## The volume per atom, net spin moment per atom outside the frozen 4f shells and formation energy of crystals of space group Immm

None of the numbers below were measured. The volume per atom, net spin moment per atom outside the frozen 4f shells and formation energy of these 10 crystals of space group Immm were calculated with PBE in VASP.

```json
[
  {"crystal": "Nd4Ho8Co5Bi", "volume per atom (Å³)": 25.26, "net moment per atom, without frozen 4f (μB)": 0.00, "formation energy (eV/atom)": -0.237},
  {"crystal": "Tb3Mn3Sn8", "volume per atom (Å³)": 24.01, "net moment per atom, without frozen 4f (μB)": 0.62, "formation energy (eV/atom)": -0.177},
  {"crystal": "Pr3Al4Ga4Fe3", "volume per atom (Å³)": 18.82, "net moment per atom, without frozen 4f (μB)": 0.00, "formation energy (eV/atom)": -0.399},
  {"crystal": "PrIn6Fe6", "volume per atom (Å³)": 17.84, "net moment per atom, without frozen 4f (μB)": 1.00, "formation energy (eV/atom)": -0.001},
  {"crystal": "Nd3Ni4Si2Ge2", "volume per atom (Å³)": 17.77, "net moment per atom, without frozen 4f (μB)": 0.00, "formation energy (eV/atom)": -0.633},
  {"crystal": "TmNiGe2", "volume per atom (Å³)": 17.40, "net moment per atom, without frozen 4f (μB)": 0.00, "formation energy (eV/atom)": -0.678},
  {"crystal": "Tb2HoCo4Si4", "volume per atom (Å³)": 15.80, "net moment per atom, without frozen 4f (μB)": 0.01, "formation energy (eV/atom)": -0.649},
  {"crystal": "TmGa6Fe6", "volume per atom (Å³)": 14.13, "net moment per atom, without frozen 4f (μB)": 0.84, "formation energy (eV/atom)": -0.315},
  {"crystal": "ErAl6Fe6", "volume per atom (Å³)": 14.00, "net moment per atom, without frozen 4f (μB)": 0.77, "formation energy (eV/atom)": -0.389},
  {"crystal": "ErFe10Mo2", "volume per atom (Å³)": 13.16, "net moment per atom, without frozen 4f (μB)": 1.40, "formation energy (eV/atom)": -0.018}
]
```

Look down the table and a trend appears: crystals whose net spin moment per atom outside the frozen 4f shells is larger usually have a formation energy that is higher. Compare Tb2HoCo4Si4 with Nd4Ho8Co5Bi. Tb2HoCo4Si4 has a larger net spin moment per atom outside the frozen 4f shells, 0.01 μB against 0.00 μB, and still its formation energy, at -0.649 eV/atom, is lower than that of Nd4Ho8Co5Bi, at -0.237 eV/atom. The 5 crystals that contain iron have a mean net spin moment per atom outside the frozen 4f shells of 0.80 μB, compared with 0.13 μB for the rest.